### Overview of the calculated minimum direct gap and formation energy of crystals of space group R3

The table reports minimum direct gap and formation energy for 15 crystals of space group R3. These values were not measured but calculated, with r2SCAN in GPAW 26.7.0.

```json
[
  {"crystal": "Hf3Si3N8", "minimum direct gap (eV)": 3.194, "formation energy (eV/atom)": -1.2857},
  {"crystal": "K6NbPSe8", "minimum direct gap (eV)": 2.237, "formation energy (eV/atom)": -1.1744},
  {"crystal": "Zr3Ge3N8", "minimum direct gap (eV)": 2.726, "formation energy (eV/atom)": -0.7730},
  {"crystal": "LuYAl2O6", "minimum direct gap (eV)": 4.978, "formation energy (eV/atom)": -3.3810},
  {"crystal": "K6TaNbSe8", "minimum direct gap (eV)": 2.172, "formation energy (eV/atom)": -1.3329},
  {"crystal": "CsKSnH6O6", "minimum direct gap (eV)": 4.403, "formation energy (eV/atom)": -1.4199},
  {"crystal": "Zr3Sn3N8", "minimum direct gap (eV)": 1.596, "formation energy (eV/atom)": -0.6834},
  {"crystal": "Zn2Ge2N3Cl3", "minimum direct gap (eV)": 1.670, "formation energy (eV/atom)": -0.3635},
  {"crystal": "SnBiPS6", "minimum direct gap (eV)": 1.089, "formation energy (eV/atom)": -0.2097},
  {"crystal": "Hg2Ge2N3Cl3", "minimum direct gap (eV)": 0.693, "formation energy (eV/atom)": 0.0019},
  {"crystal": "ScAl2InO6", "minimum direct gap (eV)": 4.199, "formation energy (eV/atom)": -3.0029},
  {"crystal": "Si5Ge7", "minimum direct gap (eV)": 0.679, "formation energy (eV/atom)": 0.0300},
  {"crystal": "Na2BiSbO6", "minimum direct gap (eV)": 2.360, "formation energy (eV/atom)": -1.5489},
  {"crystal": "SnSbPS6", "minimum direct gap (eV)": 0.771, "formation energy (eV/atom)": -0.1539},
  {"crystal": "CsKPbH6O6", "minimum direct gap (eV)": 2.884, "formation energy (eV/atom)": -1.2450}
]
```

Values of the formation energy range from -3.3810 eV/atom for LuYAl2O6 to 0.0300 eV/atom for Si5Ge7. An inverse relation between minimum direct gap and formation energy is seen: the crystals with a larger minimum direct gap mostly show a lower formation energy. Counter to the trend, Hf3Si3N8 shows a formation energy of -1.2857 eV/atom, which is higher than the -1.5489 eV/atom found for Na2BiSbO6, even though Hf3Si3N8 has the larger minimum direct gap (3.194 eV against 2.360 eV). A mean formation energy of -2.1195 eV/atom is obtained for the 5 crystals that contain oxygen, and one of -0.5945 eV/atom for the rest.

Calculations of this kind do not show whether all of these crystals can be made, and some of them exist only on paper.